# Table of maximum atomic spin moments for crystals of four elements

Below are 14 crystals of four elements. We calculated their maximum atomic spin moments with HSE06, using the unnamed plane-wave code. The crystal structures were relaxed beforehand with another method, PBE. The column with mean atomic mass is not a result of the calculations. It follows directly from the formula.

```
crystal     structure  mean atomic mass (u)  max. spin moment of an atom (μB)
TiAl2GaSb4      P-4m2                 82.32                              0.91
NiSnBi2O6          Cm                 69.14                              1.71
TiRuPb2O6        Pmm2                 65.93                              1.11
Ba2NaOsO6       Fm-3m                 58.39                              0.50
KBa3Ru2O9    P6_3/mmc                 53.15                              1.24
Cu2HgSiO4       P-3m1                 52.47                              0.20
TiSiSnC          P3m1                 51.67                              1.42
MnNiPd2O4        C2/m                 48.81                              2.84
GaInCuO4          R3m                 44.58                              0.78
TiTaMn2O6          R3                 43.47                              4.17
RbK3Ni2O4        Amm2                 38.41                              1.42
ZnCoNiO4         Imma                 35.29                              0.93
Mg2ZnCuO4        Amm2                 30.19                              0.65
Li4MnCo3O8       C2/m                 24.22                              3.33
```

Knowing the mean atomic mass of a crystal in this table does not help you guess its maximum atomic spin moment. TiTaMn2O6 has the largest maximum atomic spin moment in the table, with 4.17 μB. Cu2HgSiO4 has the smallest maximum atomic spin moment, with 0.20 μB. Keep in mind that some of these crystals exist only on paper. Calculations like these cannot tell whether all of them can be made.